Using PET-OMat-S+D3(BJ) in UPET, we obtained the longitudinal speed of sound, shear modulus and transverse speed of sound of 7 crystals that contain lithium. The table shows them.

| crystal | structure | longitudinal speed of sound (km/s) | shear modulus (GPa) | transverse speed of sound (km/s) |
|---|---|---|---|---|
| Li2CdSnS4 | I-42m | 4.282 | 16 | 2.155 |
| LiInS2 | I-42d | 4.302 | 17 | 2.201 |
| Li3NbO4 | Pnma | 5.322 | 26 | 2.816 |
| LiZnAs | half-Heusler | 5.022 | 50 | 3.190 |
| Li2ZrWO6 | R3 | 6.183 | 77 | 3.620 |
| Li2ZrSO6 | R3 | 8.309 | 103 | 4.936 |
| LiAlC | half-Heusler | 10.964 | 135 | 7.115 |

Sorted by transverse speed of sound, the crystals stand in exactly the same order as sorted by shear modulus. The shear modulus is highest for LiAlC, at 135 GPa, and lowest for Li2CdSnS4, at 16 GPa.